# Table of calculated defect formation energy and outward shift of the neighbours for nitrogen vacancies in crystals that contain nitrogen

For 11 nitrogen vacancies in crystals that contain nitrogen, the defect formation energy and outward shift of the neighbours given in the table were obtained from PET-OMat-S calculations performed with UPET.

| crystal | crystal structure | defect | defect formation energy (eV) | mean outward shift of neighbours (Å) |
|---|---|---|---|---|
| HfSi5N8 | I-4 | N vacancy (next to 3 Si), cell of 27 atoms | 4.344 | 0.04 |
| Si3Ge3N8 | P31c | N vacancy (next to 1 Ge and 2 Si), cell of 27 atoms | 4.086 | -0.03 |
| Ta2N | P-31m | N vacancy (site 1 of 2), cell of 26 atoms | 0.133 | -0.01 |
| HfTa2Nb3N6 | Amm2 | N vacancy (next to 3 Nb and 3 Ta), cell of 23 atoms | 2.105 | -0.02 |
| Al2B3N5 | Cm | N vacancy (site 5 of 5), cell of 29 atoms | 6.196 | 0.41 |
| ZrHf5TiN7 | R3m | N vacancy (site 5 of 7), cell of 41 atoms | 3.375 | 0.03 |
| TaMoN | P4/nmm | N vacancy, cell of 23 atoms | 2.673 | -0.03 |
| B2PN | Cm | N vacancy (site 1 of 3), cell of 23 atoms | 4.690 | 0.26 |
| ScIn2N3 | Cmc2_1 | N vacancy (site 1 of 3), cell of 23 atoms | 1.923 | -0.05 |
| NbW2CN2 | P3m1 | N vacancy (next to 6 W), cell of 23 atoms | 1.570 | -0.03 |
| HfNbCN | P-6m2 | N vacancy, cell of 31 atoms | 2.454 | 0.00 |

The outward shift of the neighbours and the defect formation energy tend to increase together, so that crystals whose outward shift of the neighbours is larger mostly show a higher defect formation energy. Not all pairs follow the trend. For the N vacancy in Ta2N, the outward shift of the neighbours is larger than for the N vacancy in Si3Ge3N8 (-0.01 Å against -0.03 Å), while the defect formation energy of the N vacancy in Ta2N (0.133 eV) is lower than that of the N vacancy in Si3Ge3N8 (4.086 eV). An additional exception appears for the N vacancy in HfTa2Nb3N6 and the N vacancy in TaMoN, where the larger outward shift of the neighbours belongs to the N vacancy in HfTa2Nb3N6 (-0.02 Å, as opposed to -0.03 Å) even though the defect formation energy of the N vacancy in HfTa2Nb3N6 is lower (2.105 eV compared with 2.673 eV). The outward shift of the neighbours is largest for the N vacancy in Al2B3N5 (0.41 Å) and smallest for the N vacancy in ScIn2N3 (-0.05 Å). The defects are neutral. Their energies refer to the exchange of atoms with the pure elements.